# Table of work function, density of states near the Fermi level and surface energy for films with (11-20) faces that contain carbon

The table lists 9 films with (11-20) faces that contain carbon with their work function, density of states near the Fermi level and surface energy. All values were calculated with PBE in VASP 6.6.1.

```json
[
  {"crystal": "Ti2C(11-20)", "crystal structure": "R-3m", "film": "7.7 Å", "work function (eV)": 3.122, "DOS within 0.2 eV of the Fermi level (states/eV per atom)": 1.053, "surface energy (J/m²)": 2.9},
  {"crystal": "Hf2Ti2CN3(11-20)", "crystal structure": "R-3m", "film": "7.8 Å", "work function (eV)": 3.309, "DOS within 0.2 eV of the Fermi level (states/eV per atom)": 0.499, "surface energy (J/m²)": 2.8},
  {"crystal": "ZrHfC2(11-20)", "crystal structure": "R-3m", "film": "9.9 Å", "work function (eV)": 3.358, "DOS within 0.2 eV of the Fermi level (states/eV per atom)": 0.320, "surface energy (J/m²)": 3.4},
  {"crystal": "Hf3NbC4(11-20)", "crystal structure": "R-3m", "film": "6.5 Å", "work function (eV)": 3.427, "DOS within 0.2 eV of the Fermi level (states/eV per atom)": 0.377, "surface energy (J/m²)": 3.4},
  {"crystal": "TiNbInC(11-20)", "crystal structure": "P-6m2", "film": "6.3 Å", "work function (eV)": 3.618, "DOS within 0.2 eV of the Fermi level (states/eV per atom)": 0.626, "surface energy (J/m²)": 2.1},
  {"crystal": "HfNbAlC(11-20)", "crystal structure": "P-3m1", "film": "4.8 Å", "work function (eV)": 3.712, "DOS within 0.2 eV of the Fermi level (states/eV per atom)": 0.670, "surface energy (J/m²)": 2.4},
  {"crystal": "Nb2CN(11-20)", "crystal structure": "R-3m", "film": "4.7 Å", "work function (eV)": 3.988, "DOS within 0.2 eV of the Fermi level (states/eV per atom)": 0.602, "surface energy (J/m²)": 2.7},
  {"crystal": "Nb2MoCN2(11-20)", "crystal structure": "P-6m2", "film": "8.9 Å", "work function (eV)": 4.119, "DOS within 0.2 eV of the Fermi level (states/eV per atom)": 0.492, "surface energy (J/m²)": 2.5},
  {"crystal": "MoC(11-20)", "crystal structure": "WC type", "film": "8.8 Å", "work function (eV)": 4.247, "DOS within 0.2 eV of the Fermi level (states/eV per atom)": 0.473, "surface energy (J/m²)": 3.3}
]
```

As a rule, the density of states near the Fermi level is lower where the surface energy is higher. The rule does not always hold. Nb2MoCN2(11-20) and Ti2C(11-20) are a counterexample. With 2.9 J/m² against 2.5 J/m², Ti2C(11-20) has the higher surface energy. But its density of states near the Fermi level is higher: 1.053 states/eV per atom, against 0.492 states/eV per atom for Nb2MoCN2(11-20).